Table of substitution energy and change in volume per atom for silicon-doped crystals

This table collects substitution energy and change in volume per atom for 12 silicon-doped crystals, all obtained from PET-OMat-S calculations in UPET 0.3.1.

| crystal | crystal structure | defect | substitution energy (eV) | change in volume (%) |
|---|---|---|---|---|
| GeSnO4 | Pmn2_1 | Si-doped, cell of 24 atoms | -2.5 | -5.3 |
| AlIn3BiAs3 | Amm2 | Si-doped, cell of 32 atoms | 0.1 | -2.6 |
| Al2GaSb3 | P3m1 | Si-doped, cell of 24 atoms | 0.7 | -2.2 |
| ScNiSb | half-Heusler | Si-doped, cell of 24 atoms | 0.5 | -1.7 |
| BaMg2Al2 | Cm | Si-doped, cell of 30 atoms | -0.4 | -1.0 |
| Al10WMo | P312 | Si-doped, cell of 36 atoms | 0.2 | -0.4 |
| Ga5As4P | Imm2 | Si-doped, cell of 30 atoms | 1.1 | -0.4 |
| AlCu | C2/m | Si-doped, cell of 30 atoms | 0.7 | -0.3 |
| AlGa4As5 | R3m | Si-doped, cell of 40 atoms | 0.9 | -0.1 |
| AlGaIn2As4 | I-4 | Si-doped, cell of 32 atoms | 1.1 | -0.1 |
| AlAuO2 | P6_3/mmc | Si-doped, cell of 32 atoms | 1.9 | -0.1 |
| PtS | P4_2/mmc | Si-doped, cell of 32 atoms | 1.1 | 0.4 |

Most crystals with a larger change in volume per atom also show a higher substitution energy. Si-doped Al10WMo departs from the tendency relative to Si-doped Al2GaSb3: a larger change in volume per atom (-0.4 % against -2.2 %) with a lower substitution energy (0.2 eV against 0.7 eV). Si-doped AlAuO2 has the highest substitution energy in the table, 1.9 eV, and Si-doped GeSnO4 the lowest, -2.5 eV.

All defects are neutral, and defect energies refer to atoms exchanged with the pure elements.